**Films that contain chlorine compared by ionisation energy, minimum direct gap and electron affinity**

The 16 films that contain chlorine in this table are compared by ionisation energy, minimum direct gap and electron affinity. The calculations used PBE and were run in GPAW. The structures used here come from an earlier relaxation with PBEsol.

| crystal | crystal structure | film | ionisation energy (eV) | minimum direct gap (eV) | electron affinity (eV) |
|---|---|---|---|---|---|
| Cs2TiBr3Cl3(11-20) | R3m | 14.8 Å | 6.462 | 1.736 | 4.73 |
| AgCl(110) | rock salt | 9.6 Å | 5.386 | 0.955 | 4.51 |
| Al2Ga2P2NCl3(100) | – | 10 Å, N at the surface | 6.503 | 2.217 | 4.30 |
| PbCl2(010) | Pnma | 4.5 Å | 7.129 | 3.190 | 3.95 |
| Mg2AsCl(11-20) | R3m | 10.9 Å | 4.508 | 0.795 | 3.71 |
| Hg2P3Cl(001) | C2/c | 3.7 Å | 5.209 | 2.287 | 3.21 |
| Ca2SbCl(11-20) | P3m1 | 6.9 Å | 3.811 | 1.058 | 2.80 |
| Na3YCl6(11-20) | R-3 | 10.5 Å | 6.939 | 4.305 | 2.64 |
| Li2AgCl3(010) | Immm | 7.9 Å | 5.539 | 3.157 | 2.54 |
| SrCl2(010) | Pnnm | 16.6 Å | 7.538 | 5.150 | 2.43 |
| Na5Br2Cl3(100) | C2/m | 9.1 Å | 6.411 | 4.350 | 2.07 |
| Li2BrCl(11-20) | P3m1 | 4.0 Å | 7.455 | 5.637 | 1.92 |
| NaCl(110) | rock salt | 9.9 Å | 6.198 | 4.318 | 1.88 |
| RbKCl2(11-20) | R-3m | 4.5 Å | 5.730 | 4.247 | 1.48 |
| CsCl(110) | rock salt | 7.3 Å | 5.293 | 3.917 | 1.38 |
| KCl(001) | rock salt | 9.4 Å | 6.146 | 4.926 | 1.22 |

Sorted by minimum direct gap, the crystals fall roughly into the reverse order by electron affinity. A larger minimum direct gap usually comes with a smaller electron affinity. SrCl2(010) and CsCl(110) run against this tendency. Although the minimum direct gap of SrCl2(010) is larger, 5.150 eV as against 3.917 eV, its electron affinity (2.43 eV) is larger than that of CsCl(110) (1.38 eV). Compare PbCl2(010) and Li2AgCl3(010). Their minimum direct gaps, 3.190 eV and 3.157 eV, are close, while their electron affinities, 3.95 eV and 2.54 eV, differ markedly. Of the crystals listed, Cs2TiBr3Cl3(11-20) has the largest electron affinity, 4.73 eV, and KCl(001) has the smallest, 1.22 eV.